A table of 13 crystals of space group R3m that contain sulfur is given below, with the density, formation energy, bulk modulus and volume per atom of each. These quantities were computed with PET-OMat-S, and UPET was used for the calculations.

```
crystal      density (g/cm³)  formation energy (eV/atom)  bulk modulus (GPa)  volume per atom (Å³)
Mg5Se4S                2.979                     -1.2782                46.1                  26.2
Rb4MoSe3S              3.482                     -0.8375                11.7                  37.4
MgCd3SeS3              4.243                     -0.8241                50.7                  26.3
Mg2Pb3Se2S3            6.307                     -0.8209                53.5                  24.3
Zn5SeS4                4.250                     -0.7897                66.5                  20.9
CdZnS2                 4.348                     -0.7022                58.6                  23.1
Zn3Cd2SeS4             4.507                     -0.6971                57.9                  23.1
Cd5TeSeS3              4.993                     -0.5774                46.0                  28.8
Zn3Cd2Te2S3            4.895                     -0.5436                47.8                  26.2
ZnAlSbS                4.019                     -0.4256                49.7                  25.4
CdHgS2                 5.897                     -0.3833                51.1                  26.5
Sn4Te3S5               4.983                     -0.2611                33.7                  28.3
Co3Ge2SeS              7.098                     -0.1943               100.2                  14.5
```

When the crystals are compared in pairs, the one with the larger volume per atom usually has the lower bulk modulus. An exception to this tendency is formed by CdHgS2 and Mg5Se4S. The volume per atom of CdHgS2 is larger (26.5 Å³ against 26.2 Å³), yet its bulk modulus (51.1 GPa) is higher than that of Mg5Se4S (46.1 GPa). For Co3Ge2SeS, the bulk modulus is highest in the table, at 100.2 GPa. For Rb4MoSe3S, it is lowest, at 11.7 GPa.